## Crystals of space group P4/mmm that contain ruthenium compared by Young's modulus and lattice parameter a

This table covers 8 crystals of space group P4/mmm that contain ruthenium. Their Young's modulus and lattice parameter a were calculated in the unnamed code at the HSE06 level. The mean atomic mass is not a calculated result but follows from the formula.

| crystal | Young's modulus (GPa) | a (Å) | mean atomic mass (u) |
|---|---|---|---|
| Al3Ni2Ru | 275.8 | 2.9678 | 49.9 |
| In2Ru | 161.4 | 4.5411 | 110.2 |
| Ga2Ru | 194.7 | 4.1913 | 80.2 |
| AlRu3W2 | 327.7 | 2.9002 | 116.3 |
| AlRu3Mo2 | 338.2 | 2.8887 | 87.0 |
| Al3Rh2Ru | 322.3 | 2.9776 | 64.6 |
| Ta2AlRu3 | 288.3 | 3.1010 | 115.3 |
| NbRuMo2 | 265.9 | 4.4517 | 96.5 |

Of all entries, AlRu3Mo2 has the highest Young's modulus, at 338.2 GPa, and In2Ru the lowest, at 161.4 GPa. Across the table, Young's modulus and lattice parameter a mostly move in opposite directions, a higher Young's modulus usually meaning a smaller lattice parameter a. Compare Al3Rh2Ru and Al3Ni2Ru: Al3Rh2Ru has the higher Young's modulus, 322.3 GPa against 275.8 GPa, yet its lattice parameter a of 2.9776 Å is larger than the 2.9678 Å found for Al3Ni2Ru. For the 5 crystals that contain aluminium, the mean Young's modulus is 310.5 GPa, compared with 207.3 GPa for all other entries.